**Computed minimum direct gap, volume per atom and density for crystals of two elements**

Using the unnamed code with rVV10, the minimum direct gap, volume per atom and density were computed for 19 crystals of two elements. The table below summarises the results. Unlike the other columns, the mean atomic mass was taken from the formula rather than calculated.

<table>
<tr><th>crystal</th><th>minimum direct gap (eV)</th><th>volume per atom (Å³)</th><th>mean atomic mass (u)</th><th>density (g/cm³)</th></tr>
<tr><td>CO2 (Pa-3)</td><td>6.5</td><td>13.91</td><td>14.7</td><td>1.751</td></tr>
<tr><td>CO2 (Pbcn)</td><td>6.3</td><td>14.24</td><td>14.7</td><td>1.710</td></tr>
<tr><td>BP (zinc blende)</td><td>3.5</td><td>11.89</td><td>20.9</td><td>2.917</td></tr>
<tr><td>MgO (wurtzite)</td><td>3.3</td><td>12.12</td><td>20.2</td><td>2.761</td></tr>
<tr><td>SiS2 (P2_1/c)</td><td>3.1</td><td>23.12</td><td>30.7</td><td>2.208</td></tr>
<tr><td>PbCl2 (P3m1)</td><td>2.8</td><td>30.56</td><td>92.7</td><td>5.038</td></tr>
<tr><td>C11F7 (C2/m)</td><td>2.2</td><td>12.16</td><td>14.7</td><td>2.011</td></tr>
<tr><td>AlN (Fmm2)</td><td>2.0</td><td>12.73</td><td>20.5</td><td>2.673</td></tr>
<tr><td>WSe2 (P6_3mc)</td><td>1.4</td><td>21.50</td><td>113.9</td><td>8.798</td></tr>
<tr><td>TiO2 (R3m)</td><td>1.2</td><td>11.58</td><td>26.6</td><td>3.816</td></tr>
<tr><td>Te2C (Pa-3)</td><td>1.2</td><td>34.76</td><td>89.1</td><td>4.255</td></tr>
<tr><td>SiSe2 (CdI2 type)</td><td>1.0</td><td>22.31</td><td>62.0</td><td>4.616</td></tr>
<tr><td>Nb2S5 (Pmmn)</td><td>0.9</td><td>28.18</td><td>49.4</td><td>2.914</td></tr>
<tr><td>SbS2 (C2/m)</td><td>0.7</td><td>24.32</td><td>62.0</td><td>4.231</td></tr>
<tr><td>HfS2 (Pa-3)</td><td>0.7</td><td>21.11</td><td>80.9</td><td>6.361</td></tr>
<tr><td>PbSe (P4/nmm)</td><td>0.7</td><td>29.70</td><td>143.1</td><td>8.001</td></tr>
<tr><td>Sn2S3 (Pnma)</td><td>0.6</td><td>24.52</td><td>66.7</td><td>4.518</td></tr>
<tr><td>MoS3 (P2_1/m)</td><td>0.6</td><td>24.28</td><td>48.0</td><td>3.284</td></tr>
<tr><td>BiBr (C2/m)</td><td>0.3</td><td>35.52</td><td>144.4</td><td>6.753</td></tr>
</table>

Of the crystals in the table, BiBr had the largest volume per atom, at 35.52 Å³, and TiO2 the smallest, at 11.58 Å³. Crystals with a larger volume per atom tended to have a higher mean atomic mass as well. This tendency did not hold for Nb2S5 and WSe2. Although Nb2S5 had the larger volume per atom (28.18 Å³ against 21.50 Å³), its mean atomic mass of 49.4 u was lower than the 113.9 u of WSe2.